# Calculated distance to the site's neighbours, density of states near the Fermi level and change in volume per atom for a set of point defects in crystals that contain zirconium

Calculations with PBEsol in VASP 6.6.1 provided the distance to the site's neighbours, density of states near the Fermi level and change in volume per atom of the 6 point defects in crystals that contain zirconium collected in the following table.

| crystal | crystal structure | defect | mean distance to neighbours (Å) | DOS within 0.4 eV of the Fermi level (states/eV per atom) | change in volume (%) |
|---|---|---|---|---|---|
| Zr2Ga | I4/mcm | Zn-doped, cell of 24 atoms | 2.82 | 1.03 | −0.162 |
| ZrTi3NbN5 | I4mm | 20% S | 2.55 | 0.41 | 13.565 |
| Zr2HfMoB8 | Pmmm | 12.5% Ta | 2.49 | 0.25 | −0.724 |
| ZrHf2TiN4 | Cmmm | 25% O | 2.29 | 0.37 | 0.208 |
| ZrN | rock salt | 12.5% C | 2.27 | 0.31 | 1.051 |
| ZrTiCN | P4mm | B-doped, cell of 32 atoms | 2.23 | 0.25 | 0.629 |

Among the crystals in the table, Zn-doped Zr2Ga has the largest distance to the site's neighbours, at 2.82 Å, and B-doped ZrTiCN has the smallest distance to the site's neighbours, at 2.23 Å. As a rule, though with some deviations, the crystals whose density of states near the Fermi level is higher are also those whose distance to the site's neighbours is larger. One deviation concerns ZrN with 12.5% C and Zr2HfMoB8 with 12.5% Ta. The density of states near the Fermi level is higher for ZrN with 12.5% C, at 0.31 states/eV per atom against 0.25 states/eV per atom, but the distance to the site's neighbours of ZrN with 12.5% C, 2.27 Å, is smaller than that of Zr2HfMoB8 with 12.5% Ta, 2.49 Å.